Calculated effective hole mass and effective electron mass for crystals that contain tellurium

For 11 crystals that contain tellurium, we calculated the effective hole mass and effective electron mass with PBEsol, using VASP. The results are collected in the following table. Bear in mind that some of these crystals exist only on paper, and calculations like these don't show which ones can be made.

\begin{tabular}{lrr}
\hline
crystal & hole mass (mₑ) & electron mass (mₑ) \\
\hline
Cd8Te3Se4S (P3m1) & 0.145 & 0.05 \\
KCuTe (P4/nmm) & 0.315 & 0.32 \\
Mg6Te3Se2S (Pm) & 0.671 & 0.20 \\
Zn3Be3Te2Se3S (P31m) & 0.377 & 0.45 \\
MgCdTeSe (I2\_12\_12\_1) & 0.300 & 0.13 \\
ZnBeTe2 (Pmc2\_1) & 0.321 & 0.31 \\
MgZn4CdTe6 (Cm) & 0.258 & 0.09 \\
Mg2TeSe (Cm) & 0.539 & 0.19 \\
CaPb3Te4 (Pm-3m) & 0.110 & 0.12 \\
Zn5PbTe6 (P3m1) & 0.318 & 0.60 \\
Na2TeO3 (P321) & 3.986 & 1.09 \\
\hline
\end{tabular}

The largest effective electron mass in the table belongs to Na2TeO3, with 1.09 mₑ, and the smallest to Cd8Te3Se4S, with 0.05 mₑ. On the whole, a larger effective electron mass tends to come with a larger effective hole mass. Zn5PbTe6 and Mg6Te3Se2S go against this tendency. With an effective electron mass of 0.60 mₑ, Zn5PbTe6 is above Mg6Te3Se2S (0.20 mₑ), while the effective hole mass of Zn5PbTe6, 0.318 mₑ, is smaller than that of Mg6Te3Se2S, 0.671 mₑ. The tendency also breaks down for KCuTe and Mg2TeSe. Although KCuTe has a larger effective electron mass than Mg2TeSe, 0.32 mₑ versus 0.19 mₑ, its effective hole mass of 0.315 mₑ is smaller than the 0.539 mₑ of Mg2TeSe. The mean effective electron mass is 0.09 mₑ for the 3 crystals that contain cadmium and 0.41 mₑ for all others.